Computed volume per atom and net spin moment per atom of crystals that contain arsenic

Calculations with PBE+U, run in VASP, gave the volume per atom and net spin moment per atom of 15 crystals that contain arsenic, which are listed in the table. Unlike the other columns, the mean atomic mass did not come from the calculations. It followed directly from the formula.

| crystal | structure | volume per atom (Å³) | mean atomic mass (u) | net moment per atom (μB) |
|---|---|---|---|---|
| MnSnAs2O8 | C2/c | 14.26 | 37.6 | 0.25 |
| CaMn2As2O10 | Fddd | 12.37 | 30.7 | 0.40 |
| GdAsP2 | C2/m | 20.34 | 73.5 | 0.89 |
| NiAs2O4 | P4_2/mbc | 14.39 | 38.9 | 0.00 |
| Fe2BiAsO6 | Cmc2_1 | 13.93 | 49.2 | 0.00 |
| CrAsO4 | Pnma | 11.91 | 31.8 | 0.50 |
| Gd2Ni12As4P3 | P-6 | 13.36 | 67.2 | 0.00 |
| Gd3Pd4As4 | Pmmm | 20.13 | 108.8 | 1.96 |
| LiMn2AsO6 | Cmm2 | 11.07 | 28.8 | 0.60 |
| Zn2FeAs2O8 | P2_1/c | 14.08 | 35.7 | 0.00 |
| Eu3Sb2As2 | Fdd2 | 31.19 | 121.3 | 3.00 |
| Ni2As2O7 | C2/m | 12.05 | 34.5 | 0.00 |
| Fe3AsO4F3 | R3 | 17.51 | 33.0 | 0.00 |
| NiPb2AsO6 | I4/mmm | 12.12 | 64.4 | 0.00 |
| Eu3TlAs3 | Pnma | 29.71 | 126.4 | 3.00 |

The largest volume per atom in the table was found for Eu3Sb2As2 (31.19 Å³), the smallest volume per atom for LiMn2AsO6 (11.07 Å³). On the whole, the mean atomic mass was higher where the volume per atom was larger, although the tendency was not strict. The tendency did not hold for Fe3AsO4F3 and NiPb2AsO6. Although the volume per atom of Fe3AsO4F3 was larger (17.51 Å³, compared with 12.12 Å³), its mean atomic mass came out lower (33.0 u, compared with 64.4 u). Among the crystals in the table, 10 contain oxygen. Their mean volume per atom came to 13.37 Å³, while the remaining crystals averaged 22.95 Å³.